Table of volume per atom and formation energy for crystals of four elements

I calculated volume per atom and formation energy for 6 crystals of four elements with PBE, using VASP 6.6.1. The results are collected in the table below.

```
crystal	volume per atom (Å³)	formation energy (eV/atom)
Nb3Mo3CN5 (P3m1)	10.78	-0.489
Ta2VRu3B3 (Pmma)	11.84	-0.549
CaZrRh6Si4 (P6/mmm)	15.88	-0.851
CaCdCo4O8 (F-43m)	10.87	-1.319
Ti4AlInO2 (P-6m2)	13.80	-1.379
Li3VNi3O8 (R-3m)	9.39	-1.501
```

Of all the crystals, CaZrRh6Si4 has the largest volume per atom, at 15.88 Å³, and Li3VNi3O8 has the smallest, at 9.39 Å³. The formation energy and the volume per atom do not appear to be related in any clear way here.